## Calculated outward shift of the neighbours and maximum shift of a host atom for point defects in crystals that contain carbon

Below are the outward shift of the neighbours and maximum shift of a host atom of 8 point defects in crystals that contain carbon. Each value comes from a SevenNet-l3i5 calculation carried out in SevenNet 0.13.0.

| crystal | crystal structure | defect | mean outward shift of neighbours (Å) | max. shift of a host atom (Å) |
|---|---|---|---|---|
| HfSiC2 | Cm | C vacancy (site 4 of 8), cell of 31 atoms | 0.33 | 0.548 |
| Hf2Al4C5 | R-3m | C vacancy (next to 3 Al and 3 Hf), cell of 32 atoms | 0.16 | 0.214 |
| Hf3CN2 | Immm | Hf vacancy (site 1 of 2), cell of 29 atoms | 0.14 | 0.171 |
| ThFe2SiC | Cmcm | Th vacancy, cell of 29 atoms | 0.04 | 0.161 |
| Hf2CN | P2/m | Hf vacancy (site 1 of 4), cell of 23 atoms | 0.11 | 0.131 |
| GaMo2C | P6_3/mmc | Ga-on-Mo antisite, cell of 32 atoms | 0.04 | 0.055 |
| Hf3TiC2N2 | R3m | N-on-C antisite (next to 3 Hf and 3 Ti), cell of 32 atoms | 0.02 | 0.042 |
| Ta6CN2 | P312 | N vacancy (site 1 of 2), cell of 26 atoms | -0.01 | 0.035 |

Among these crystals, the N vacancy in Ta6CN2 has the smallest maximum shift of a host atom, 0.035 Å, and the C vacancy in HfSiC2 the largest, 0.548 Å. The maximum shift of a host atom and the outward shift of the neighbours largely go together: a larger maximum shift of a host atom usually comes with a larger outward shift of the neighbours. One exception is the Th vacancy in ThFe2SiC, which has a larger maximum shift of a host atom than the Hf vacancy in Hf2CN (0.161 Å against 0.131 Å) but a smaller outward shift of the neighbours (0.04 Å against 0.11 Å). The mean maximum shift of a host atom is 0.095 Å for the 4 crystals that contain nitrogen and 0.245 Å for those that do not.